## Density and volume per atom computed for crystals that contain calcium

The table listed the density and volume per atom of 11 crystals that contain calcium, calculated with PBE in the unnamed plane-wave code.

| crystal | structure | density (g/cm³) | volume per atom (Å³) |
|---|---|---|---|
| BaCaBr4 | P4/mmm | 2.56 | 53.8 |
| Ca3Ru2Te | P6/mmm | 3.03 | 41.1 |
| CaSe | P6_3/mmc | 3.06 | 32.3 |
| CaMgSc3 | cubic perovskite | 2.12 | 31.2 |
| CaIn | CsCl type | 4.37 | 29.4 |
| Ca4B3 | P4mm | 2.00 | 22.9 |
| CaF | wurtzite | 2.24 | 21.9 |
| Ca2P3 | P4/mbm | 2.63 | 21.9 |
| CaYS6 | Pm-3m | 3.15 | 21.2 |
| CaPtH2 | P6/mmm | 6.01 | 16.4 |
| Ca2B3 | R-3m | 2.50 | 14.9 |

BaCaBr4 showed the largest volume per atom in the table (53.8 Å³), while the smallest volume per atom, 14.9 Å³, was found for Ca2B3. Between the density and the volume per atom, the table revealed no consistent tendency. Densities were computed from the mean atomic mass in u and the volume per atom in Å³: the first was divided by the second, and the quotient was multiplied by 1.6605 to give g/cm³.

With PBE, volumes usually come out slightly above measured values. The densities recorded here were therefore expected to be slightly too low.